For 12 films with (001) faces, the table gives the mean nearest-neighbour distance and surface energy as calculated with MACE-MPA-0 in MACE.

```
crystal       crystal structure    film  mean nearest-neighbour distance (Å)  surface energy (J/m²)
TiO2(001)                  C2/m  18.8 Å                                1.868                  0.349
AlInO3(001)                C2/m  11.7 Å                                1.850                  1.373
NiPdSi2(001)             P2_1/m   5.8 Å                                2.314                  1.491
MoSiGe(001)                Cmcm  11.6 Å                                2.584                  1.527
Co(001)                     fcc   8.7 Å                                2.432                  2.625
CaAg(001)                  Cmcm   4.6 Å                                2.973                  0.596
TiNbSi4(001)               C2/m  21.5 Å                                2.490                  1.900
Fe(001)                     fcc   5.1 Å                                2.442                  2.263
LiAlO2(001)            P4_12_12   6.3 Å                                1.754                  1.509
HfO2(001)              I4_1/amd  13.2 Å                                2.072                  1.234
Al2Cu3(001)                C2/m  12.7 Å                                2.524                  1.398
TiSi2(001)                 Fddd   4.3 Å                                2.544                  1.724
```

- The highest surface energy belongs to Co(001), with 2.625 J/m². At the other end, the surface energy of TiO2(001) is lowest, with 0.349 J/m².
- Across the table, the mean nearest-neighbour distance does not follow the surface energy in any clear way.
- The mean nearest-neighbour distance separates MoSiGe(001) (2.584 Å) clearly from LiAlO2(001) (1.754 Å), even though their values of surface energy are nearly equal at 1.527 J/m² and 1.509 J/m².